For 14 crystals of two elements, the minimum optical phonon frequency and mean nearest-neighbour distance were calculated in Quantum ESPRESSO at the AM05 level and are listed in the table. Unlike the other columns, the mean atomic mass needs no calculation and follows from the formula.

\begin{tabular}{lrrrr}
\hline
crystal & structure & min. optical phonon at Γ (cm⁻¹) & mean atomic mass (u) & mean nearest-neighbour distance (Å) \\
\hline
LaSc2 & cubic Laves & -132.30 & 76.3 & 3.3261 \\
Mg3In & Cu3Au type & 129.47 & 46.9 & 3.1613 \\
CdTe & wurtzite & 29.16 & 120.0 & 2.8283 \\
InPt3 & Cu3Au type & 105.53 & 175.0 & 2.8197 \\
AgPt3 & Cu3Au type & 127.37 & 173.3 & 2.7801 \\
Ir3Si & Cu3Au type & 74.04 & 151.2 & 2.6753 \\
CdS & wurtzite & 43.97 & 72.2 & 2.5339 \\
MgS & wurtzite & 87.46 & 28.2 & 2.4521 \\
LaH2 & fluorite & 826.48 & 47.0 & 2.4293 \\
YH2 & fluorite & 937.91 & 30.3 & 2.2341 \\
Ti2N & CdI2 type & 210.47 & 36.6 & 2.0705 \\
PtO & P4\_2/mmc & 134.58 & 105.5 & 2.0368 \\
PdO & P4\_2/mmc & 154.35 & 61.2 & 2.0308 \\
GeO2 & rutile & 149.44 & 34.9 & 1.8858 \\
\hline
\end{tabular}

The minimum optical phonon frequency mostly runs against the mean nearest-neighbour distance. A crystal whose mean nearest-neighbour distance is larger usually has a lower minimum optical phonon frequency. The tendency does not hold for Mg3In and CdS. With a mean nearest-neighbour distance of 3.1613 Å against 2.5339 Å, Mg3In still has a minimum optical phonon frequency of 129.47 cm⁻¹, which is higher than the 43.97 cm⁻¹ of CdS. Likewise, YH2 has a larger mean nearest-neighbour distance than GeO2 (2.2341 Å against 1.8858 Å) but a minimum optical phonon frequency that is higher (937.91 cm⁻¹ against 149.44 cm⁻¹). MgS and LaH2 are almost equal in mean nearest-neighbour distance, 2.4521 Å and 2.4293 Å, while the minimum optical phonon frequency is 87.46 cm⁻¹ for MgS and 826.48 cm⁻¹ for LaH2. Phonon frequencies below zero are imaginary frequencies written with a minus sign. Any such value means this form of the structure is unstable.